Each row of the table is one of 15 crystals of space group R-3m, and the columns give its mean nearest-neighbour distance, Fermi velocity, formation energy and density. The numbers were calculated in VASP with r2SCAN.

```
crystal  mean nearest-neighbour distance (Å)  mean Fermi velocity (×10⁵ m/s)  formation energy (eV/atom)  density (g/cm³)
InAg                                    2.97                           12.06                      0.0158             8.89
TaCu                                    2.78                            5.61                      0.3116            13.21
CuAg                                    2.71                           12.90                      0.1423             9.76
TaRu                                    2.71                            5.01                     −0.0307            14.43
AlAu                                    2.70                           11.18                     −0.2887            11.08
GaAlAs2                                 2.64                            7.21                     −0.1405             5.48
NaTaP2                                  2.62                            5.53                     −0.6300             5.75
CsIrS2                                  2.62                            2.62                     −0.4791             6.24
LaNi2Si                                 2.51                            4.56                     −0.6749             6.82
NiCu                                    2.48                            3.68                      0.0386             9.34
Nb2AlC                                  2.36                            4.22                     −0.5174             6.31
TiNbC2                                  2.20                            6.49                     −0.9059             6.38
ZrTiN2                                  2.19                            6.75                     −1.9352             6.41
TiNbN2                                  2.14                            7.29                     −1.5826             6.92
NbGaO2                                  2.13                            5.61                     −1.8515             6.42
```

As a rule, the mean nearest-neighbour distance is larger where the formation energy is higher. This is a tendency, not a strict law. NiCu and AlAu go against this tendency. NiCu has the higher formation energy of the two (0.0386 eV/atom against −0.2887 eV/atom), yet its mean nearest-neighbour distance (2.48 Å) is smaller than that of AlAu (2.70 Å). Likewise, the formation energy of CuAg (0.1423 eV/atom) is higher than the formation energy of InAg (0.0158 eV/atom), whereas the mean nearest-neighbour distance of CuAg (2.71 Å) is smaller than that of InAg (2.97 Å). InAg has the largest mean nearest-neighbour distance in the table, at 2.97 Å. The smallest mean nearest-neighbour distance belongs to NbGaO2, at 2.13 Å.